For 10 crystals of space group R3m, I calculated the densities of states near the Fermi level with LAK, using VASP. The values are collected below. Before these calculations, the structures were relaxed with a different method, r2SCAN. Unlike the other columns, the mean atomic mass is taken from the formula rather than from any calculation.

```json
[
  {"crystal": "NaTiO2", "mean atomic mass (u)": 25.71, "DOS within 0.2 eV of the Fermi level (states/eV per atom)": 0.491},
  {"crystal": "TiMoCN", "mean atomic mass (u)": 42.46, "DOS within 0.2 eV of the Fermi level (states/eV per atom)": 0.362},
  {"crystal": "TiRuCN", "mean atomic mass (u)": 43.74, "DOS within 0.2 eV of the Fermi level (states/eV per atom)": 0.575},
  {"crystal": "ZrMoCN", "mean atomic mass (u)": 53.30, "DOS within 0.2 eV of the Fermi level (states/eV per atom)": 0.369},
  {"crystal": "HfSi4Ge4C", "mean atomic mass (u)": 59.34, "DOS within 0.2 eV of the Fermi level (states/eV per atom)": 0.406},
  {"crystal": "HfMoCN", "mean atomic mass (u)": 75.11, "DOS within 0.2 eV of the Fermi level (states/eV per atom)": 0.373},
  {"crystal": "HfMoSiC", "mean atomic mass (u)": 78.63, "DOS within 0.2 eV of the Fermi level (states/eV per atom)": 0.274},
  {"crystal": "In2AsN", "mean atomic mass (u)": 79.64, "DOS within 0.2 eV of the Fermi level (states/eV per atom)": 0.091},
  {"crystal": "In5As4N", "mean atomic mass (u)": 88.78, "DOS within 0.2 eV of the Fermi level (states/eV per atom)": 0.057},
  {"crystal": "AlInBi2", "mean atomic mass (u)": 139.94, "DOS within 0.2 eV of the Fermi level (states/eV per atom)": 0.030}
]
```

As a rule, though not without exceptions, a higher mean atomic mass goes together with a lower density of states near the Fermi level in this table. Compare HfSi4Ge4C with TiMoCN. The mean atomic mass is 59.34 u for HfSi4Ge4C and 42.46 u for TiMoCN, so it is higher for HfSi4Ge4C, yet the density of states near the Fermi level of HfSi4Ge4C, 0.406 states/eV per atom, is higher than the 0.362 states/eV per atom of TiMoCN. Of the crystals listed, TiRuCN has the highest density of states near the Fermi level, at 0.575 states/eV per atom, while AlInBi2 has the lowest, at 0.030 states/eV per atom.